# Computed mean nearest-neighbour distance and minimum direct gap of crystals of space group Cm

Below are the mean nearest-neighbour distance and minimum direct gap of 12 crystals of space group Cm. None of these numbers are measured. They come from PBE+D3(BJ) calculations done in GPAW.

| crystal | mean nearest-neighbour distance (Å) | minimum direct gap (eV) |
|---|---|---|
| Bi5SbTe9 | 3.0689 | 0.2 |
| BiSbTe2Se | 2.9671 | 0.2 |
| BiSbSe3 | 2.7194 | 0.2 |
| BiSb3Te3S3 | 2.8479 | 0.4 |
| Sc2BiSbTe2Se4 | 2.7904 | 0.4 |
| AlGa4InAs6 | 2.4734 | 0.5 |
| HfSn2Se5S | 2.6573 | 0.6 |
| Ta2PdBr3N3 | 2.1481 | 0.9 |
| NbBr2Cl2 | 2.4405 | 0.9 |
| WMoSe4 | 2.5285 | 1.2 |
| WMo3Se7S | 2.4944 | 1.2 |
| Br2Cl3F3 | 2.0532 | 1.5 |

The largest mean nearest-neighbour distance in the table belongs to Bi5SbTe9 (3.0689 Å), and the smallest to Br2Cl3F3 (2.0532 Å). Crystals with a larger minimum direct gap tend to have a smaller mean nearest-neighbour distance, though this is a tendency rather than a strict rule. BiSb3Te3S3 goes against this. Its minimum direct gap is larger than that of BiSbSe3 (0.4 eV against 0.2 eV), yet its mean nearest-neighbour distance is larger (2.8479 Å against 2.7194 Å).